**Table of band gap, ionisation energy and electron affinity for films that contain oxygen**

Using SIESTA 5.4.2 with vdW-DF-cx, I obtained band gap, ionisation energy and electron affinity for 9 films that contain oxygen. These are listed in the table. Before these calculations, I had relaxed the crystal structures with PBEsol.

| crystal | crystal structure | film | band gap (eV) | ionisation energy (eV) | electron affinity (eV) |
|---|---|---|---|---|---|
| MgTaNbO6(100) | P-42_1m | 9.5 Å | 2.8 | 7.799 | 5.04 |
| SiO2(0001) | P3_221 | 9.1 Å | 3.7 | 8.478 | 4.77 |
| Ge2N2O(110) | Cmc2_1 | 14.8 Å | 2.0 | 6.555 | 4.53 |
| MgZnO2(010) | C2/m | 4.5 Å | 0.2 | 4.043 | 3.81 |
| HfO2(100) | P4_2/nmc | 7.1 Å | 3.7 | 5.726 | 2.03 |
| ZrTiO4(001) | P2_1 | 10.1 Å | 2.7 | 4.215 | 1.53 |
| La2O3(001) | P-3m1 | 18.1 Å | 3.9 | 5.429 | 1.51 |
| ZrO2(010) | P2_1/c | 5.2 Å | 2.4 | 3.713 | 1.31 |
| Ba2ZrO4(001) | I4/mmm | 6.7 Å | 2.8 | 3.163 | 0.39 |

I find the largest electron affinity for MgTaNbO6(100) (5.04 eV) and the smallest for Ba2ZrO4(001) (0.39 eV). In most cases I see a higher ionisation energy go along with a larger electron affinity. This does not hold for MgZnO2(010) and La2O3(001). Although MgZnO2(010) has the larger electron affinity (3.81 eV against 1.51 eV), its ionisation energy of 4.043 eV is lower than that of La2O3(001), 5.429 eV.